**Comparison of tantalum vacancies in crystals that contain nitrogen by density of states near the Fermi level, outward shift of the neighbours and defect formation energy**

Below are 13 tantalum vacancies in crystals that contain nitrogen with their density of states near the Fermi level, outward shift of the neighbours and defect formation energy, each calculated in VASP using PBE.

<table>
<tr><th>crystal</th><th>crystal structure</th><th>defect</th><th>DOS within 0.4 eV of the Fermi level (states/eV per atom)</th><th>mean outward shift of neighbours (Å)</th><th>defect formation energy (eV)</th></tr>
<tr><td>Ti3TaN4</td><td>P-3m1</td><td>Ta vacancy, cell of 31 atoms</td><td>0.60</td><td>0.045</td><td>2.2</td></tr>
<tr><td>TaNbN</td><td>P31m</td><td>Ta vacancy, cell of 26 atoms</td><td>0.40</td><td>0.038</td><td>2.6</td></tr>
<tr><td>Ta6CN2</td><td>P-31m</td><td>Ta vacancy, cell of 26 atoms</td><td>0.37</td><td>-0.012</td><td>3.3</td></tr>
<tr><td>TaMoCN</td><td>P3m1</td><td>Ta vacancy, cell of 35 atoms</td><td>0.37</td><td>0.083</td><td>4.0</td></tr>
<tr><td>TaMoN2</td><td>P6_3/mmc</td><td>Ta vacancy, cell of 31 atoms</td><td>0.36</td><td>0.055</td><td>3.2</td></tr>
<tr><td>Ta2N</td><td>P-31m</td><td>Ta vacancy, cell of 26 atoms</td><td>0.36</td><td>0.039</td><td>1.1</td></tr>
<tr><td>TaNbVN3</td><td>P3m1</td><td>Ta vacancy, cell of 23 atoms</td><td>0.30</td><td>0.072</td><td>3.5</td></tr>
<tr><td>TiTaCN</td><td>R3m</td><td>Ta vacancy, cell of 27 atoms</td><td>0.28</td><td>0.053</td><td>2.7</td></tr>
<tr><td>TaNb2N3</td><td>P-6m2</td><td>Ta vacancy, cell of 23 atoms</td><td>0.28</td><td>0.084</td><td>3.6</td></tr>
<tr><td>Ta5NbN6</td><td>Cm</td><td>Ta vacancy (site 2 of 4), cell of 23 atoms</td><td>0.25</td><td>0.111</td><td>4.0</td></tr>
<tr><td>TaNbN2</td><td>P-6m2</td><td>Ta vacancy, cell of 31 atoms</td><td>0.25</td><td>0.078</td><td>3.5</td></tr>
<tr><td>TaWCN</td><td>Pmm2</td><td>Ta vacancy, cell of 31 atoms</td><td>0.21</td><td>0.096</td><td>5.4</td></tr>
<tr><td>TaN</td><td>P-62m</td><td>Ta vacancy (6-fold site), cell of 35 atoms</td><td>0.20</td><td>0.064</td><td>1.1</td></tr>
</table>

Sorting by defect formation energy roughly sorts by outward shift of the neighbours too: the higher the defect formation energy, the larger the outward shift of the neighbours, on the whole. Compare the Ta vacancy in Ta6CN2 with the Ta vacancy in TaN: the defect formation energy of the Ta vacancy in Ta6CN2 is higher at 3.3 eV (against 1.1 eV), but its outward shift of the neighbours of -0.012 Å is smaller than the 0.064 Å of the Ta vacancy in TaN. These are neutral defects. Their energies count atoms as exchanged with the pure elements.